Using VASP at the PBE+D3(BJ) level, we calculated the maximum shift of a host atom, defect formation energy and outward shift of the neighbours of 11 point defects in crystals that contain selenium. The results are tabulated below.

| crystal | crystal structure | defect | max. shift of a host atom (Å) | defect formation energy (eV) | mean outward shift of neighbours (Å) |
|---|---|---|---|---|---|
| Pt3TeSe5 | P3m1 | Se-on-Te antisite, cell of 36 atoms | 0.099 | -0.08 | -0.037 |
| TaWMo2Se8 | Pmm2 | W-on-Mo antisite (site 2 of 2), cell of 24 atoms | 0.006 | 0.38 | 0.002 |
| Mo4Se3S5 | Pm | Se-on-S antisite (site 4 of 5), cell of 24 atoms | 0.027 | 0.48 | 0.026 |
| Sb2TeSe2 | R-3m | Te-on-Sb antisite, +1% biaxial strain in the (0001) plane, cell of 35 atoms | 0.029 | 1.07 | 0.009 |
| Pt4Te2Se3S3 | Pm | Se vacancy (site 3 of 3), cell of 23 atoms | 0.117 | 1.64 | 0.003 |
| TiPt3Se7S | Pm | Se vacancy (site 1 of 7), cell of 23 atoms | 0.061 | 1.85 | 0.012 |
| W3MoSe8 | P-6m2 | Se vacancy (site 4 of 4), cell of 35 atoms | 0.089 | 3.16 | -0.080 |
| Ta2W2Te3Se5 | P3m1 | Te-on-W antisite (next to 6 Se), cell of 36 atoms | 0.290 | 3.43 | 0.216 |
| Al2SeS | P-6m2 | S vacancy, +1.5% biaxial strain in the (0001) plane, cell of 31 atoms | 0.146 | 4.05 | -0.146 |
| Nb2W2Se3S5 | P3m1 | S-on-W antisite (next to 3 S and 3 Se), cell of 36 atoms | 0.189 | 5.25 | 0.132 |
| Mo2Se3S | P3m1 | S-on-Mo antisite (next to 3 S and 3 Se), cell of 24 atoms | 0.124 | 5.58 | 0.085 |

Crystals with a higher defect formation energy generally have a larger maximum shift of a host atom as well, although the trend is not without exceptions. Compare the Te-on-Sb antisite in Sb2TeSe2 with the Se-on-Te antisite in Pt3TeSe5: the former has the higher defect formation energy, at 1.07 eV against -0.08 eV, but its maximum shift of a host atom of 0.029 Å is smaller than the 0.099 Å of the Se-on-Te antisite in Pt3TeSe5. A second departure from the trend is found for the S-on-Mo antisite in Mo2Se3S and the Te-on-W antisite in Ta2W2Te3Se5. Although the defect formation energy of the S-on-Mo antisite in Mo2Se3S is higher (5.58 eV compared with 3.43 eV), its maximum shift of a host atom is smaller, at 0.124 Å against 0.290 Å for the Te-on-W antisite in Ta2W2Te3Se5. Averaged over the 4 crystals that contain molybdenum, the maximum shift of a host atom is 0.061 Å. The remaining crystals average 0.133 Å. The maximum shift of a host atom ranges from 0.006 Å for the W-on-Mo antisite in TaWMo2Se8 to 0.290 Å for the Te-on-W antisite in Ta2W2Te3Se5.